**Table of change in volume per atom and distance to the site's neighbours for point defects in crystals that contain indium**

Below are the change in volume per atom and distance to the site's neighbours of 11 point defects in crystals that contain indium. Each value was computed with PBEsol in CP2K.

```
crystal     crystal structure                      defect  change in volume (%)  mean distance to neighbours (Å)
Ga3InN4                  P3m1                    8.33% Sn                   3.0                             2.12
AlIn3P4                 P-43m  Si-doped, cell of 32 atoms                  -0.1                             2.32
CuInS2                  I-42d                    12.5% Li                  -1.6                             2.40
InCuSe2                 I-42d  Pt-doped, cell of 32 atoms                  -1.9                             2.47
InCdSbTe                  R3m  Si-doped, cell of 28 atoms                  -2.4                             2.58
AlInSbAs                 P3m1  Zn-doped, cell of 36 atoms                  -0.7                             2.59
InPd2Sb                P4/mmm                      25% Al                  -3.3                             2.62
InP               zinc blende  Lu-doped, cell of 32 atoms                   0.7                             2.62
InAs                 wurtzite  Cd-doped, cell of 36 atoms                  -0.2                             2.64
AlGaIn2Sb4               Pmm2  Pb-doped, cell of 32 atoms                   1.2                             2.97
GaInTe2                I4/mcm  Cd-doped, cell of 32 atoms                  -1.3                             3.42
```

Cd-doped GaInTe2 has the largest distance to the site's neighbours in the table (3.42 Å). The smallest distance to the site's neighbours is found for Ga3InN4 with 8.33% Sn (2.12 Å). Here the change in volume per atom and the distance to the site's neighbours do not vary together in any recognizable way. Averaged over the 3 crystals that contain gallium, the distance to the site's neighbours is 2.84 Å, compared with 2.53 Å for the rest.